Calculated effective hole mass, band gap and mean nearest-neighbour distance for crystals that contain zirconium

Using the unnamed code and the r2SCAN method, we computed the effective hole mass, band gap and mean nearest-neighbour distance for 12 crystals that contain zirconium, and the table gathers them in one place. The mean atomic mass was not computed in the calculations but derived from the formula.

```
crystal,structure,hole mass (mₑ),mean atomic mass (u),band gap (eV),mean nearest-neighbour distance (Å)
ZrMnIrSi,F-43m,0.4,91.62,1.04,2.649
ZrS2,Pca2_1,0.4,51.78,1.26,2.540
Zr3HfS8,I-42m,0.5,59.05,1.29,2.506
ZrTiCo2P2,P-4m2,1.1,53.15,1.29,2.391
CsLaZrHfO6,Amm2,1.4,63.75,3.58,2.210
Sr2ZrHfO6,I4/m,2.3,54.09,4.44,2.185
Zr3TiO8,P4/mmm,0.6,37.46,1.79,2.167
Zr3SiO8,P4/mmm,1.1,35.81,1.09,2.141
Zr3HfO8,Immm,2.0,48.35,4.19,2.095
ZrHfTi2Pb4O12,I4mm,0.6,69.31,2.07,2.061
ZrO2,Pbcn,2.1,41.07,4.86,2.045
ZrSi3C4,P3m1,0.5,27.94,1.11,1.925
```

As a rule of thumb, the band gap follows the effective hole mass here. A crystal whose effective hole mass is larger mostly has a band gap that is larger. Compare Zr3SiO8 and Zr3HfS8: the effective hole mass is larger for Zr3SiO8 (1.1 mₑ, against 0.5 mₑ), while the band gap is smaller (1.09 eV, against 1.29 eV). The tendency does not hold for ZrTiCo2P2 and ZrHfTi2Pb4O12 either. Here ZrTiCo2P2 is the crystal with the larger effective hole mass, 1.1 mₑ as opposed to 0.6 mₑ, while its band gap (1.29 eV) is smaller than that of ZrHfTi2Pb4O12 (2.07 eV). The 7 crystals that contain oxygen have a mean effective hole mass of 1.4 mₑ, while the rest average 0.6 mₑ.